Each row gives one of 14 crystals that contain tellurium, with the Debye temperature, electronic permittivity, shear modulus and static permittivity calculated with PBEsol in the unnamed code.

```
crystal             elastic Debye temperature (K)  electronic relative permittivity  shear modulus (GPa)  static relative permittivity
LiAl2AgTe4 (I-4)                            190.8                             7.566                 14.9                             9
Li2ZnGeTe2Se2 (P1)                          193.7                             7.472                 13.4                            10
ZnBe2Cd3Te6 (P1)                            209.2                             8.525                 21.2                            11
Ca2Mg4TeS5 (C2/m)                           439.1                             6.021                 41.7                            17
MgZnAlCuTe4 (I-4)                           217.1                             8.513                 19.9                            11
LiAlTe2 (I-42d)                             188.8                             6.287                 12.5                             8
La4TeSO4 (Cmmm)                             264.7                             6.400                 29.8                            41
MgZn4Te5 (I-4m2)                            212.0                             8.248                 20.2                            11
AlAgSiTe2Se2 (C2)                           214.7                             9.032                 19.2                            11
Be2Cd2Te3Se (C2)                            236.1                             8.109                 25.0                            11
ZnBeCdTe3 (Cc)                              222.8                             8.528                 23.4                            11
Li2YSbTe3Se (Pm)                            212.2                            12.298                 19.7                            32
MgGa2TeSe3 (P1)                             215.8                             7.493                 17.8                            10
TeSO6 (R-3)                                 769.9                             6.328                139.2                            23
```

The highest shear modulus is found for TeSO6 and the lowest for LiAlTe2, with 139.2 GPa and 12.5 GPa. A higher shear modulus mostly goes with a higher Debye temperature. ZnBe2Cd3Te6 runs against this: its shear modulus is higher than that of MgGa2TeSe3 (21.2 GPa against 17.8 GPa), yet its Debye temperature is lower (209.2 K against 215.8 K). The tendency also fails for MgZn4Te5 compared with AlAgSiTe2Se2. Although MgZn4Te5 has a higher shear modulus, 20.2 GPa against 19.2 GPa, its Debye temperature is lower: 212.0 K against 214.7 K. Averaged over the 3 crystals that contain sulfur, the shear modulus is 70.2 GPa, against 18.8 GPa for the rest.